For 6 crystals that contain vanadium I computed Debye temperature, Young's modulus, net spin moment per atom and longitudinal speed of sound at the PBE level in the unnamed plane-wave code. The table gives the values.

<table>
<tr><th>crystal</th><th>structure</th><th>elastic Debye temperature (K)</th><th>Young's modulus (GPa)</th><th>net moment per atom (μB)</th><th>longitudinal speed of sound (km/s)</th></tr>
<tr><td>VO2</td><td>fluorite</td><td>732</td><td>282</td><td>0.3</td><td>8.8</td></tr>
<tr><td>VO2</td><td>P2_1/c</td><td>704</td><td>254</td><td>0.3</td><td>8.3</td></tr>
<tr><td>TiVW2O8</td><td>Immm</td><td>585</td><td>295</td><td>0.2</td><td>7.1</td></tr>
<tr><td>Ti3VO8</td><td>Cm</td><td>576</td><td>156</td><td>0.1</td><td>8.2</td></tr>
<tr><td>HfVO4</td><td>I4_1md</td><td>546</td><td>252</td><td>0.2</td><td>6.8</td></tr>
<tr><td>V2Mn2O7</td><td>C2/m</td><td>430</td><td>93</td><td>0.9</td><td>6.1</td></tr>
</table>

Of all the crystals, V2Mn2O7 has the largest net spin moment per atom, at 0.9 μB, and Ti3VO8 has the smallest, at 0.1 μB. Comparing the Young's modulus with the net spin moment per atom, I find no consistent pattern.